**Change in volume per atom and substitution energy of silicon-doped crystals**

Data: change in volume per atom and substitution energy of 11 silicon-doped crystals, each value calculated in UPET with PET-OMat-S.

```
crystal      crystal structure                      defect  change in volume (%)  substitution energy (eV)
Al2GaInO6                   Cm  Si-doped, cell of 40 atoms                -3.726                      -2.0
Hf2Ru2AsP                  P-6  Si-doped, cell of 36 atoms                -0.269                      -0.4
Cu2GeO4               I4_1/amd  Si-doped, cell of 28 atoms                -1.005                      -3.1
AlBP2                    P-4m2  Si-doped, cell of 32 atoms                 0.268                       1.4
AlGa2In2Sb5               Imm2  Si-doped, cell of 30 atoms                 0.035                       1.0
Al3Ga2InAs6                 Pm  Si-doped, cell of 24 atoms                -0.193                       1.1
Ga4As3P                  P-43m  Si-doped, cell of 32 atoms                -0.271                       0.9
AlGa2InP4                P-42m  Si-doped, cell of 32 atoms                -0.675                       0.8
Ga2In3N5                   R3m  Si-doped, cell of 30 atoms                 4.253                       3.4
In3SbAs2                  P3m1  Si-doped, cell of 24 atoms                -2.478                       0.9
AlGa5Sb6                  P3m1  Si-doped, cell of 36 atoms                 0.099                       1.0
```

In most cases, a crystal whose substitution energy is higher also has a larger change in volume per atom. Compare Si-doped In3SbAs2 with Si-doped Hf2Ru2AsP: the substitution energy is 0.9 eV and -0.4 eV, so Si-doped In3SbAs2 has the higher substitution energy. The change in volume per atom of Si-doped In3SbAs2 (-2.478 %) is nevertheless smaller than that of Si-doped Hf2Ru2AsP (-0.269 %). In the table, Si-doped Ga2In3N5 has the highest substitution energy, at 3.4 eV, and Si-doped Cu2GeO4 has the lowest substitution energy, at -3.1 eV. Convention: neutral defects, with energies for atoms exchanged with the pure elements.